Results for sheets that contain germanium: ionisation energy and electron affinity

The table lists the ionisation energy and electron affinity of 6 sheets that contain germanium, calculated with HSE06+D3(BJ) in VASP. A relaxation with PBE precedes these calculations and supplies the crystal structures.

<table>
<tr><th>crystal</th><th>ionisation energy (eV)</th><th>electron affinity (eV)</th></tr>
<tr><td>CdGeCl6</td><td>8.8</td><td>4.847</td></tr>
<tr><td>GeSnO4</td><td>9.7</td><td>5.255</td></tr>
<tr><td>GeSnS4</td><td>7.2</td><td>5.339</td></tr>
<tr><td>GeSn2Se6</td><td>6.4</td><td>5.388</td></tr>
<tr><td>GaGeTe</td><td>5.4</td><td>3.988</td></tr>
<tr><td>GeSnSe4</td><td>6.3</td><td>5.453</td></tr>
</table>

The largest electron affinity belongs to GeSnSe4 (5.453 eV), the smallest to GaGeTe (3.988 eV). In this table, the ionisation energy and the electron affinity show no clear relation.